The table lists the effective electron mass and band gap of 10 crystals that contain oxygen, calculated with PBEsol in GPAW 26.7.0. The crystal structures had been relaxed beforehand with r2SCAN.

```
crystal     structure  electron mass (mₑ)  band gap (eV)
SiGeO4         P2_1/c                 0.4          2.888
AlCoBi2O6          R3                 0.9          0.651
HfSi2SnO8          P2                 0.5          3.583
Cd2GeSn2O8       C2/m                 0.2          0.706
BaCaTi2O6      P4/mmm                 0.6          1.806
ScInSiGeO7         P1                 0.4          3.229
ScTaPb2O6        Pmm2                 0.3          2.381
GeO2           P6_222                 0.6          3.217
NbPb2BiO6        I4/m                 0.4          1.250
BaZr2PbO6        Cmcm                 0.6          2.915
```

The band gap ranges from 0.651 eV for AlCoBi2O6 to 3.583 eV for HfSi2SnO8. In this table, the band gap and the effective electron mass show no clear connection.

Some of these crystals exist only on paper, and calculations of this kind cannot show whether all of them can be made.